## Calculated densities of states near the Fermi level for crystals of space group P2/m

The values below were calculated, not measured. They cover densities of states near the Fermi level for 7 crystals of space group P2/m and were obtained with WC in SIESTA. The structures used here came from an earlier relaxation with PBE. Mean atomic masses were taken from the formulas and were not a result of the calculations.

| crystal | mean atomic mass (u) | DOS within 0.2 eV of the Fermi level (states/eV per atom) |
|---|---|---|
| MnFe3 | 56 | 1.0 |
| SrLuAl4Ge4 | 66 | 0.2 |
| MnFe2CoNi2 | 57 | 0.7 |
| AlCo | 43 | 0.7 |
| Fe2NiPt | 91 | 0.9 |
| MnCo3 | 58 | 1.2 |
| TiMo5 | 88 | 0.6 |

Across these crystals, the density of states near the Fermi level showed no clear dependence on the mean atomic mass. Crystals that contain manganese, 3 in all, averaged 1.0 states/eV per atom in density of states near the Fermi level, against 0.6 states/eV per atom for the remaining ones. The mean atomic mass was almost equal for MnFe2CoNi2 and MnCo3, at 57 u and 58 u, while the density of states near the Fermi level differed clearly, at 0.7 states/eV per atom and 1.2 states/eV per atom. The density of states near the Fermi level ranged from 0.2 states/eV per atom for SrLuAl4Ge4 to 1.2 states/eV per atom for MnCo3.